## Calculated formation energy and minimum direct gap of crystals that contain lanthanum

The table lists formation energy and minimum direct gap for 12 crystals that contain lanthanum, calculated with r2SCAN in GPAW. The formula alone fixes the mean atomic mass, so no calculation enters that column.

\begin{tabular}{lrrr}
\hline
crystal & formation energy (eV/atom) & minimum direct gap (eV) & mean atomic mass (u) \\
\hline
La2LuY3O9 (P3m1) & -3.739 & 4.6 & 57.6 \\
LaY5Al2O12 (Cm) & -3.717 & 5.2 & 41.5 \\
La2LuAlO6 (P4/mmm) & -3.434 & 1.6 & 57.6 \\
KLaTiO4 (P4/nmm) & -3.254 & 3.0 & 41.4 \\
LaLu2YO6 (P4/mmm) & -3.224 & 1.5 & 67.4 \\
La2LuInO6 (R3) & -3.186 & 4.3 & 66.4 \\
LaNbO4 (P-4m2) & -3.055 & 2.5 & 49.3 \\
LaSO (Cmce) & -2.912 & 2.4 & 62.3 \\
LaYCu2Te2O2 (P4mm) & -2.052 & 1.7 & 80.3 \\
LaSc4InN6 (C2/m) & -1.584 & 1.8 & 43.1 \\
LaScAlN3 (P3m1) & -1.374 & 0.9 & 42.1 \\
LaTa2AlSe8 (C2) & -1.017 & 0.8 & 96.6 \\
\hline
\end{tabular}

Across the table, formation energies and minimum direct gaps mostly move in opposite directions. Exceptions exist, among them LaNbO4 and La2LuAlO6. The formation energy of LaNbO4 is higher (−3.055 eV/atom versus −3.434 eV/atom), while its minimum direct gap is larger (2.5 eV versus 1.6 eV).

Of all entries, LaTa2AlSe8 has the highest formation energy, −1.017 eV/atom, and La2LuY3O9 the lowest, −3.739 eV/atom. With almost equal formation energies (−3.224 eV/atom and −3.186 eV/atom), LaLu2YO6 and La2LuInO6 still differ clearly in minimum direct gap: 1.5 eV against 4.3 eV.